The table below lists the calculated maximum shift of a host atom and maximum gap near the Fermi level of 13 point defects in crystals that contain hafnium. All values were obtained with r2SCAN+D3(BJ) in VASP 6.6.1.

```
crystal     crystal structure                                       defect  max. shift of a host atom (Å)  max. gap near the Fermi level (eV)
Hf2Pt2SeS7                 Cm            Hf interstitial, cell of 25 atoms                            1.8                                 0.4
Zr2HfSe3S3               P3m1   Zr vacancy (site 1 of 2), cell of 35 atoms                            1.1                                 0.8
HfSe2               CdI2 type                 Hf vacancy, cell of 26 atoms                            1.0                                 0.9
ZrHfSeS3                 P3m1             O interstitial, cell of 25 atoms                            0.9                                 0.9
HfSnS4                   P3m1    S vacancy (site 1 of 4), cell of 23 atoms                            0.6                                 0.8
HfSnSe4                 P-3m1  Se vacancy (next to 3 Sn), cell of 23 atoms                            0.6                                 0.4
HfSnSeS3                 P3m1           S-on-Sn antisite, cell of 24 atoms                            0.4                                 0.8
HfS2                CdI2 type                  S vacancy, cell of 26 atoms                            0.3                                 1.6
ZrHf2Se2S4               C2/m          Se-on-Hf antisite, cell of 27 atoms                            0.1                                 1.3
HfO2                CdI2 type                  O vacancy, cell of 26 atoms                            0.0                                 3.0
ZrHf2Se3S3               P3m1          Hf-on-Zr antisite, cell of 36 atoms                            0.0                                 0.9
ZrHfS4                   P2/m          Zr-on-Hf antisite, cell of 24 atoms                            0.0                                 1.2
HfSeS                  P2_1/m           Se-on-S antisite, cell of 24 atoms                            0.0                                 1.0
```

Crystals with a larger maximum shift of a host atom tend to have a smaller maximum gap near the Fermi level. The trend does not hold for the S vacancy in HfS2 and the Hf-on-Zr antisite in ZrHf2Se3S3. Although the maximum shift of a host atom of the S vacancy in HfS2, 0.3 Å, is larger than that of the Hf-on-Zr antisite in ZrHf2Se3S3, 0.0 Å, its maximum gap near the Fermi level is larger, at 1.6 eV against 0.9 eV.